Crystals of the WC type: Fermi velocity and lattice parameter a

The table below lists the Fermi velocity and lattice parameter a of 9 crystals of the WC type, calculated with PBE+D3(BJ) in VASP 6.6.1. Unlike the other columns, the mean atomic mass was not calculated. It is fixed by the formula of each crystal.

| crystal | mean Fermi velocity (×10⁵ m/s) | mean atomic mass (u) | a (Å) |
|---|---|---|---|
| LuTe | 3.792 | 151.3 | 3.95 |
| BiP | 8.225 | 120.0 | 3.86 |
| InAg | 11.723 | 111.3 | 3.19 |
| GaAg | 11.614 | 88.8 | 2.97 |
| InN | 3.950 | 64.4 | 3.23 |
| MoN | 6.301 | 55.0 | 2.85 |
| GaN | 4.898 | 41.9 | 2.96 |
| BP | 15.296 | 20.9 | 2.98 |
| SiC | 10.793 | 20.0 | 2.83 |

If the crystals are compared in pairs, the one with the larger lattice parameter a usually also has the higher mean atomic mass. Compare BP with MoN: BP has the larger lattice parameter a (2.98 Å against 2.85 Å) but the lower mean atomic mass (20.9 u against 55.0 u).